### Calculated formation energy, lattice parameter c and volume per atom for crystals of space group Cmcm that contain silver

Below are the formation energy, lattice parameter c and volume per atom of 7 crystals of space group Cmcm that contain silver. All values were calculated with PBEsol using SIESTA.

| crystal | formation energy (eV/atom) | c (Å) | volume per atom (Å³) |
|---|---|---|---|
| AgAuO2 | 0.03 | 5.9953 | 14.5 |
| CuAgAu2Sn2 | −0.07 | 5.7806 | 18.8 |
| AgAu2Sn | −0.08 | 4.9427 | 18.9 |
| YAg | −0.32 | 4.7218 | 23.4 |
| MgAg | −0.18 | 4.5791 | 18.3 |
| LiAg | −0.13 | 4.5568 | 16.0 |
| CaAg | −0.28 | 4.5522 | 25.4 |

The lattice parameter c ranges from 4.5522 Å for CaAg up to 5.9953 Å for AgAuO2. Where the formation energy is higher, the lattice parameter c is usually larger too. A case that breaks the pattern is LiAg next to YAg. Its formation energy is higher, −0.13 eV/atom compared with −0.32 eV/atom, and still its lattice parameter c is smaller, 4.5568 Å compared with 4.7218 Å. The 3 crystals that contain gold have a mean lattice parameter c of 5.5729 Å, compared with 4.6025 Å for the rest.